Crystals that contain lithium: Debye temperature, bulk modulus and maximum zone-centre phonon frequency without LO shift

Computed with SevenNet-0 (SevenNet 0.13.0): Debye temperature, bulk modulus and maximum zone-centre phonon frequency without LO shift for 12 crystals that contain lithium.

| crystal | structure | elastic Debye temperature (K) | bulk modulus (GPa) | max. phonon at Γ, no LO shift (cm⁻¹) |
|---|---|---|---|---|
| LiMn2InO4 | Pmm2 | 459 | 119.11 | 482.98 |
| LiZnF3 | Pnma | 419 | 73.37 | 473.57 |
| Li3SbO4 | I4/mmm | 606 | 77.22 | 648.52 |
| Li2TaSbO6 | R-3 | 562 | 137.55 | 816.13 |
| LiYbRhSb | F-43m | 229 | 86.36 | 303.79 |
| Li3AgO3 | P4_2/mnm | 426 | 65.90 | 548.32 |
| Li2ZnGe | Cmcm | 287 | 33.53 | 340.52 |
| KLiNb2Se4 | P-3m1 | 272 | 64.30 | 275.67 |
| Li3LaSeC | P3m1 | 378 | 56.69 | 574.85 |
| Li7AgO4 | Cm | 530 | 64.66 | 606.93 |
| Li16Sb2N8O | R-3 | 646 | 73.29 | 683.80 |
| Ba2LiAlO4 | P4/mmm | 350 | 78.50 | 841.40 |

At 646 K, the Debye temperature of Li16Sb2N8O is the highest here. The Debye temperature of LiYbRhSb, 229 K, is the lowest. A higher Debye temperature usually goes with a higher maximum zone-centre phonon frequency without LO shift.

Compare LiMn2InO4 and Ba2LiAlO4: the Debye temperature of LiMn2InO4 is higher (459 K against 350 K), while its maximum zone-centre phonon frequency without LO shift is lower (482.98 cm⁻¹ against 841.40 cm⁻¹). For the 7 entries that contain oxygen, the Debye temperature averages 511 K. The remaining ones average 317 K.